This table covers minimum direct gaps for 17 crystals that contain potassium. The numbers come from calculations. They were run in VASP with r2SCAN. The crystal structures were relaxed beforehand with PBEsol. The atomic mass values are not results of the calculations. They follow from the composition in the formula.

| crystal | structure | minimum direct gap (eV) | mean atomic mass (u) |
|---|---|---|---|
| KPtS6I | P312 | 0.3 | 61.5 |
| K3AuH4O4 | Imm2 | 0.6 | 31.9 |
| K2ZnO2 | Immm | 0.9 | 35.1 |
| KNa4CuSb2 | R-3m | 1.5 | 54.8 |
| K2PdBr4 | P4/mmm | 1.5 | 72.0 |
| KMgSb | P4/nmm | 1.7 | 61.7 |
| K2NbSbO6 | P4/mmm | 1.8 | 38.9 |
| K2PtBr4 | P4/mmm | 1.8 | 84.7 |
| K2LiBiCl6 | P4/mmm | 1.9 | 50.7 |
| K2NaRhF6 | Fm-3m | 2.6 | 31.8 |
| KLaS2 | R-3m | 3.2 | 60.5 |
| KYS2 | R-3m | 3.4 | 48.0 |
| KSn2BiO6 | P4/mmm | 3.5 | 58.1 |
| KC | Immm | 3.5 | 25.6 |
| K3TaO8 | I-42m | 4.0 | 35.5 |
| KNaI2 | R-3m | 4.6 | 79.0 |
| CsKICl | P4/mmm | 4.6 | 83.6 |

The mean atomic mass and the minimum direct gap show no clear relation in this table. Compare K3AuH4O4 with K2NaRhF6. The mean atomic mass is almost equal, 31.9 u against 31.8 u. The minimum direct gap is not: 0.6 eV against 2.6 eV.